**Poisson's ratio and formation energy of crystals that contain silicon**

MACE-MPA-0 calculations in MACE 0.3.16 gave the Poisson's ratio and formation energy listed here for 13 crystals that contain silicon.

| crystal | structure | Poisson's ratio | formation energy (eV/atom) |
|---|---|---|---|
| Si7GeSnC7 | R3m | 0.2752 | 0.179 |
| MoSiC2 | R3m | 0.2833 | 0.144 |
| RuMoSiC | P3m1 | 0.3258 | -0.086 |
| FeMoSi2 | P2_1 | 0.2782 | -0.362 |
| Ni3IrSi8 | P4/mmm | 0.3757 | -0.395 |
| NbPtSi | half-Heusler | 0.4502 | -0.438 |
| NiPt2RuSi4 | Pm | 0.3114 | -0.631 |
| TiNiSi | half-Heusler | 0.2864 | -0.709 |
| Ti3Co2NiSi3 | Amm2 | 0.3055 | -0.801 |
| SnSiO3 | cubic perovskite | 0.3470 | -1.822 |
| ZrSiO | P4/nmm | 0.2765 | -1.859 |
| Cs2NaLiSiO4 | P1 | 0.3411 | -2.186 |
| SnSiO4 | Cc | 0.2219 | -2.205 |

At 0.179 eV/atom, the formation energy of Si7GeSnC7 is the highest in the table. At -2.205 eV/atom, that of SnSiO4 is the lowest. In this table, formation energy and Poisson's ratio show no clear relation.